We look at 15 films that contain scandium in this table. The surface energy, work function and mean nearest-neighbour distance were calculated with PBEsol, using the unnamed plane-wave code.

\begin{tabular}{lrrrrr}
\hline
crystal & crystal structure & film & surface energy (J/m²) & work function (eV) & mean nearest-neighbour distance (Å) \\
\hline
Sc3In2N5(100) & C2/m & 9.2 Å & 2.5 & 5.158 & 2.15 \\
YSc2In2N5(100) & C2/m & 4.7 Å & 2.2 & 4.995 & 2.12 \\
ScInN2(010) & C2/m & 8.1 Å & 2.3 & 4.261 & 2.17 \\
ScP(11-20) & P6\_3/mmc & 9.2 Å & 1.6 & 4.240 & 2.56 \\
ScZnPd(100) & Cmcm & 6.4 Å & 1.6 & 4.002 & 2.64 \\
Mg2Sc6O(111) & Fm-3m & 15.6 Å & 1.3 & 3.870 & 2.41 \\
MgSc(110) & CsCl type & 12.6 Å & 1.2 & 3.843 & 3.05 \\
ScVSn2(100) & Pmn2\_1 & 6.4 Å & 0.9 & 3.772 & 2.66 \\
ScHfCu2(110) & P4/mmm & 4.5 Å & 1.7 & 3.713 & 2.57 \\
Sc3AlCu2(101) & P4/mmm & 6.1 Å & 1.7 & 3.695 & 2.66 \\
Sc3RuC4(100) & Immm & 4.9 Å & 2.4 & 3.621 & 1.83 \\
Sc4InN5(100) & C2/m & 9.2 Å & 3.3 & 3.522 & 2.07 \\
YSc2N3(001) & Immm & 4.9 Å & 3.4 & 3.521 & 2.26 \\
LiSc(100) & P4/nmm & 9.6 Å & 1.0 & 3.149 & 2.97 \\
MgSc2N(10-10) & P6\_3/mmc & 11.1 Å & 1.5 & 3.090 & 2.38 \\
\hline
\end{tabular}

The surface energy spans a range from 0.9 J/m² for ScVSn2(100) to 3.4 J/m² for YSc2N3(001). Compare the surface energy with the mean nearest-neighbour distance. On the whole, a higher surface energy comes with a smaller mean nearest-neighbour distance. Take Sc3AlCu2(101) and Mg2Sc6O(111). The surface energy of Sc3AlCu2(101) is higher, 1.7 J/m² against 1.3 J/m². But its mean nearest-neighbour distance is larger, 2.66 Å against 2.41 Å. The 6 crystals that contain nitrogen have a mean surface energy of 2.5 J/m². For the others the mean is 1.5 J/m².